For 14 crystals that contain barium, the table gives the maximum zone-centre phonon frequencies without LO shift as obtained from PET-OMat-S calculations carried out with UPET 0.3.1. The mean atomic mass is simply obtained from the formula, whereas the other values come from the calculations.

\begin{tabular}{lrr}
\hline
crystal & max. phonon at Γ, no LO shift (cm⁻¹) & mean atomic mass (u) \\
\hline
Ba3MoO6 (C2/m) & 710 & 60 \\
Ba2TaAlO6 (P4/mmm) & 677 & 58 \\
Ba2NbFeO6 (Pmm2) & 662 & 52 \\
Ba3Mn4PbO12 (P-3m1) & 654 & 52 \\
BaNiSeO (Cmcm) & 571 & 73 \\
BaGa2B2 (I4/mmm) & 401 & 60 \\
Ba2CeWS6 (P4/mmm) & 397 & 79 \\
Ba2TaPS6 (R-3) & 377 & 68 \\
BaNi2GePb (I4mm) & 245 & 107 \\
BaCoCuAs2 (I-4m2) & 227 & 82 \\
BaCaAsI (Pmm2) & 222 & 95 \\
BaZrPt4 (F-43m) & 204 & 168 \\
Ba2PI (R-3m) & 199 & 108 \\
BaZn2Ga2 (P4/nmm) & 161 & 82 \\
\hline
\end{tabular}

Crystals with a higher maximum zone-centre phonon frequency without LO shift tend to have a lower mean atomic mass, although the trend is not without exceptions. Ba3MoO6 and Ba3Mn4PbO12 show that the rule can fail. The maximum zone-centre phonon frequency without LO shift is higher for Ba3MoO6 (710 cm⁻¹) than for Ba3Mn4PbO12 (654 cm⁻¹), whereas the mean atomic mass is higher for Ba3MoO6 (60 u) than for Ba3Mn4PbO12 (52 u). Among the entries, 5 crystals contain oxygen. Their maximum zone-centre phonon frequency without LO shift averages 655 cm⁻¹, while the others average 270 cm⁻¹.